## Crystals that contain phosphorus: density, band gap, volume per atom and formation energy

Here we have 18 crystals that contain phosphorus, and for each one the table lists the density, band gap, volume per atom and formation energy, which we calculated with OFR2 in VASP.

```
crystal	structure	density (g/cm³)	band gap (eV)	volume per atom (Å³)	formation energy (eV/atom)
B2PN	Pmn2_1	3.168	0.48	8.73	-0.41
Ti3PO2	P-3m1	5.031	0.00	11.36	-1.89
Mo3PC2	R32	8.085	0.00	11.74	-0.20
Al3BP2N2	P-4m2	2.925	0.55	12.90	-0.84
Mo3P2C	R32	7.691	0.00	13.02	-0.36
Ga3BP2N2	P-4m2	4.800	0.30	13.40	-0.39
Mo2AsP	Pmm2	8.141	0.00	15.19	-0.46
AlP	NiAs type	3.011	0.00	15.98	-0.41
In3BP2N2	P-4m2	5.529	0.00	16.71	-0.06
Al2AsP	P-6m2	3.913	0.00	16.96	-0.34
Be2SiGeP4	I-4	2.969	0.95	16.96	-0.36
Be2SiGeAs2P2	P1	3.800	0.79	18.06	-0.29
MgSn2P2	R-3m	4.936	0.00	21.78	-0.24
NaMg4As2P	P4/mmm	2.743	0.85	22.78	-0.60
KMg4As2P	P4/mmm	2.744	1.26	23.99	-0.69
RbMg4As2P	P4/mmm	3.067	1.36	24.60	-0.71
CsMg4As2P	P4/mmm	3.349	1.42	25.47	-0.73
CsNa2P	Heusler	3.310	1.12	26.32	-0.24
```

Among these crystals, CsNa2P has the largest volume per atom, 26.32 Å³, while B2PN has the smallest, 8.73 Å³. So volume per atom and band gap tend to rise together, and a larger volume per atom generally means a larger band gap. Not every crystal fits, though. Al2AsP has a volume per atom of 16.96 Å³ against 12.90 Å³ for Al3BP2N2, but its band gap, at 0.00 eV, is smaller than the 0.55 eV of Al3BP2N2. There is another exception in Mo2AsP and B2PN. Of the two, Mo2AsP has the larger volume per atom, 15.19 Å³ against 8.73 Å³, yet its band gap is smaller than that of B2PN: 0.00 eV compared with 0.48 eV.